### Calculated maximum shift of a host atom, defect formation energy and outward shift of the neighbours of oxygen vacancies

For 13 oxygen vacancies we compute the maximum shift of a host atom, defect formation energy and outward shift of the neighbours with PBE in VASP 6.6.1. The table gives the values.

```
crystal    crystal structure                                      defect  max. shift of a host atom (Å)  defect formation energy (eV)  mean outward shift of neighbours (Å)
MgZn5O6                   R3   O vacancy (site 4 of 4), cell of 23 atoms                           0.25                           3.8                                  −0.2
WO3                      P-1  O vacancy (site 1 of 12), cell of 31 atoms                           0.40                           4.1                                   0.3
Ba2LaNbO6               C2/m   O vacancy (3-fold site), cell of 29 atoms                           0.11                           6.1                                   0.1
Ga2CO                   P3m1                 O vacancy, cell of 35 atoms                           0.12                           4.3                                  −0.1
RuBiO3                   R3c                 O vacancy, cell of 29 atoms                           0.43                           3.0                                  −0.1
ZrHfO4                  Pmmn   O vacancy (site 3 of 4), cell of 47 atoms                           0.18                           6.0                                  −0.1
BaSrTi2O6               Amm2   O vacancy (site 2 of 4), cell of 29 atoms                           0.14                           5.4                                   0.1
WMoO6                   P4mm  O vacancy (next to 1 Mo), cell of 31 atoms                           0.50                           2.9                                   0.5
Sr2CuO3                 Immm  O vacancy (next to 1 Cu), cell of 29 atoms                           0.21                           3.6                                  −0.1
NaLiCu2O4                P-1   O vacancy (4-fold site), cell of 23 atoms                           0.32                           1.7                                   0.0
YScSi2O7                  C2   O vacancy (site 2 of 4), cell of 32 atoms                           0.20                           5.9                                  −0.2
ZrHf3O8                 Amm2   O vacancy (site 5 of 6), cell of 23 atoms                           0.09                           6.1                                  −0.1
BaCaTi2O6               Amm2   O vacancy (3-fold site), cell of 29 atoms                           0.26                           5.0                                   0.0
```

For the 3 crystals that contain barium, the mean defect formation energy is 5.5 eV, compared with 4.1 eV for the rest. In most cases a larger maximum shift of a host atom comes with a lower defect formation energy. A comparison of the O vacancy in YScSi2O7 and the O vacancy in Ga2CO runs against this tendency. The O vacancy in YScSi2O7 has the larger maximum shift of a host atom of the two (0.20 Å against 0.12 Å), while its defect formation energy (5.9 eV) is higher than that of the O vacancy in Ga2CO (4.3 eV).

The defect energies refer to neutral defects, with atoms exchanged with the pure elements.